Band gaps across a set of crystals of three elements

For this exercise we calculated the band gaps of 12 crystals of three elements with OFR2, using VASP 6.6.1, and collected the results in the table. Each crystal structure was first relaxed with r2SCAN+rVV10, and the calculations started from these geometries. Mind that the mean atomic mass was not calculated in the same sense as the other columns: it is fixed by the chemical formula.

```json
[
  {"crystal": "Al2Ge2S5", "structure": "P-3m1", "band gap (eV)": 0.00, "mean atomic mass (u)": 39.95},
  {"crystal": "Ga2Ge2S5", "structure": "P-3m1", "band gap (eV)": 0.00, "mean atomic mass (u)": 49.45},
  {"crystal": "In2Ge2S5", "structure": "P-3m1", "band gap (eV)": 0.48, "mean atomic mass (u)": 59.47},
  {"crystal": "ZrTiSe4", "structure": "P2/m", "band gap (eV)": 0.00, "mean atomic mass (u)": 75.83},
  {"crystal": "ZrVSe4", "structure": "P2/m", "band gap (eV)": 0.00, "mean atomic mass (u)": 76.34},
  {"crystal": "ZrCrSe4", "structure": "P2/m", "band gap (eV)": 0.00, "mean atomic mass (u)": 76.52},
  {"crystal": "Sc2Te2Se", "structure": "R-3m", "band gap (eV)": 0.38, "mean atomic mass (u)": 84.82},
  {"crystal": "Ge2TeSe", "structure": "Pmc2_1", "band gap (eV)": 0.65, "mean atomic mass (u)": 87.96},
  {"crystal": "GePb5O8", "structure": "P-1", "band gap (eV)": 2.33, "mean atomic mass (u)": 88.33},
  {"crystal": "As2Te2Se", "structure": "R-3m", "band gap (eV)": 0.49, "mean atomic mass (u)": 96.80},
  {"crystal": "ZrHfSe4", "structure": "P2/m", "band gap (eV)": 0.53, "mean atomic mass (u)": 97.60},
  {"crystal": "Bi2Te2Se", "structure": "R-3m", "band gap (eV)": 0.42, "mean atomic mass (u)": 150.43}
]
```

Compare the band gap with the mean atomic mass: where one is larger, the other is usually higher too. Ge2TeSe and Bi2Te2Se go against this. The band gap is larger for Ge2TeSe (0.65 eV) than for Bi2Te2Se (0.42 eV), whereas the mean atomic mass of Ge2TeSe, 87.96 u, is lower than that of Bi2Te2Se, 150.43 u.